Table of band gap and electron affinity for films that contain gallium

The values in the table are computed ones: the band gap and electron affinity of 8 films that contain gallium, from HSEsol runs in VASP 6.6.1. The crystal structures were relaxed beforehand with PBE, a different method from the one used for these values.

```
crystal            crystal structure    film  band gap (eV)  electron affinity (eV)
ScAlGaN3(010)                   Imm2   4.4 Å           2.93                   2.141
MgAlGaO4(11-20)                  R3m   7.9 Å           3.92                   3.059
AlGaPN(11-20)                    R3m   3.5 Å           3.37                   3.127
GaIn2SbAs2(11-20)               P3m1   8.8 Å           1.35                   3.916
GaCuSe2(110)                   I-42d   8.0 Å           1.96                   4.000
GaIn2As3(11-20)                 P3m1  10.7 Å           1.23                   4.130
GaInSbAs(100)                   Pmm2  19.7 Å           0.73                   4.273
GaAlAs2(11-20)                   R3m   6.1 Å           0.89                   4.773
```

Sorted from the largest band gap to the smallest band gap, the list starts with MgAlGaO4(11-20) at 3.92 eV and ends with GaInSbAs(100) at 0.73 eV. Most crystals with a larger electron affinity show a smaller band gap, but this holds as a tendency rather than a rule. The tendency does not hold for MgAlGaO4(11-20) and ScAlGaN3(010). The electron affinity of MgAlGaO4(11-20) is larger, 3.059 eV compared with 2.141 eV, but its band gap, 3.92 eV, is larger than that of ScAlGaN3(010), 2.93 eV.